**Computed minimum direct gaps for a set of crystals of four elements**

The minimum direct gaps given here for 18 crystals of four elements were obtained by calculation, with r2SCANh as the method and VASP 6.6.1 as the code. The structures used here were relaxed beforehand with PBEsol, a separate method from the one used for the properties. Unlike the other columns, the mean atomic mass comes from the formula of each crystal rather than from the calculations.

```
crystal              mean atomic mass (u)  minimum direct gap (eV)
CuAgB2H8 (P3m1)                        17                     3.67
AlGa2BN4 (P-42m)                       29                     4.14
ScAl2InN4 (P-42m)                      34                     3.78
LiLaTi2O6 (Amm2)                       34                     4.02
MgGaInO4 (R3m)                         39                     3.67
ZrHfTi2O8 (Imm2)                       41                     3.86
SrTi2PbO6 (I4mm)                       49                     3.33
SrTi2PbO6 (Imm2)                       49                     3.45
MgScS2I (I-4m2)                        52                     3.24
La4AlCuO8 (C2/m)                       55                     1.24
GaInAg2O4 (P2/m)                       58                     1.63
Sr2TiBr2N2 (I4/mmm)                    59                     1.19
La4InCuO8 (C2/m)                       62                     1.24
Sr2TiI2N2 (I4/mmm)                     72                     1.24
GaInAsP (P3m1)                         73                     0.75
Al2GaSb2As (P3m1)                      74                     0.39
GaInSbP (P3m1)                         84                     0.78
MgScTe2I (I-4m2)                       90                     1.78
```

- Of the crystals in the table, AlGa2BN4 has the largest minimum direct gap, at 4.14 eV, and Al2GaSb2As the smallest minimum direct gap, at 0.39 eV.
- The two properties tend to move in opposite directions: where the minimum direct gap is larger, the mean atomic mass is usually lower.
- One exception is MgScTe2I compared with Sr2TiBr2N2. Although the minimum direct gap of MgScTe2I is larger, at 1.78 eV against 1.19 eV, its mean atomic mass of 90 u is higher than the 59 u of Sr2TiBr2N2.